Here we compare 15 crystals of three elements by their effective electron mass and minimum direct gap. Every value comes from a TASK calculation in GPAW. The structures come from an earlier relaxation with r2SCAN.

| crystal | structure | electron mass (mₑ) | minimum direct gap (eV) |
|---|---|---|---|
| CaCo2S4 | spinel | 0.8 | 1.486 |
| GaBN2 | P-4m2 | 0.4 | 4.640 |
| NaIrS2 | P-3m1 | 0.5 | 1.941 |
| B3Sb2As | P3m1 | 0.3 | 1.288 |
| GaAl3N4 | P-4m2 | 0.4 | 4.656 |
| KIrS2 | P-3m1 | 0.6 | 2.078 |
| ZnPbSe2 | Pmn2_1 | 0.5 | 2.705 |
| LiAlSe2 | R3m | 0.3 | 2.464 |
| TaRuAs | half-Heusler | 0.3 | 1.768 |
| K2CuSb | Cmcm | 0.5 | 1.954 |
| In4SbP3 | P-43m | 0.1 | 0.944 |
| AgSbO3 | R-3 | 0.3 | 1.436 |
| CaCo2Se4 | spinel | 0.6 | 1.252 |
| Ca3Te2Se | P-6m2 | 0.5 | 3.801 |
| MgCdO2 | Pmmn | 0.3 | 3.085 |

The largest minimum direct gap belongs to GaAl3N4 (4.656 eV) and the smallest to In4SbP3 (0.944 eV). We find no obvious pattern linking the minimum direct gap to the effective electron mass across the table. The mean minimum direct gap reaches 1.405 eV in the 4 crystals that contain antimony and 2.716 eV in the remaining crystals.